### Formation energy and mean nearest-neighbour distance of crystals of space group P6_3/mmc

The table lists 10 crystals of space group P6_3/mmc with their formation energy and mean nearest-neighbour distance. We calculate all values with PBE in SIESTA.

```
crystal  formation energy (eV/atom)  mean nearest-neighbour distance (Å)
Ag3P                          0.143                                 2.60
Li3Sb                        -0.631                                 2.72
LaCuSi                       -0.589                                 2.71
Li3P                         -0.718                                 2.50
Hf2SnC                       -0.795                                 2.49
Zr4AlC3                      -0.858                                 2.39
Li3As                        -0.729                                 2.57
K3Bi                         -0.360                                 3.62
Cs3Bi                        -0.445                                 3.96
Mg3Sn                        -0.118                                 3.17
```

At the top of the mean nearest-neighbour distance scale stands Cs3Bi, with 3.96 Å. At the bottom stands Zr4AlC3, with 2.39 Å. As a rule, a larger mean nearest-neighbour distance comes with a higher formation energy. The rule is a tendency, not a law.

An exception is Cs3Bi against Ag3P: Cs3Bi has the larger mean nearest-neighbour distance of the two (3.96 Å against 2.60 Å), yet its formation energy of -0.445 eV/atom is lower than that of Ag3P (0.143 eV/atom). A similar mean nearest-neighbour distance does not mean a similar formation energy. Ag3P has 2.60 Å and Li3As has 2.57 Å, but the formation energy is 0.143 eV/atom for Ag3P and -0.729 eV/atom for Li3As. The series Li3P 2.50 Å, Li3As 2.57 Å, Li3Sb 2.72 Å changes one element down a group. The mean nearest-neighbour distance grows at every step.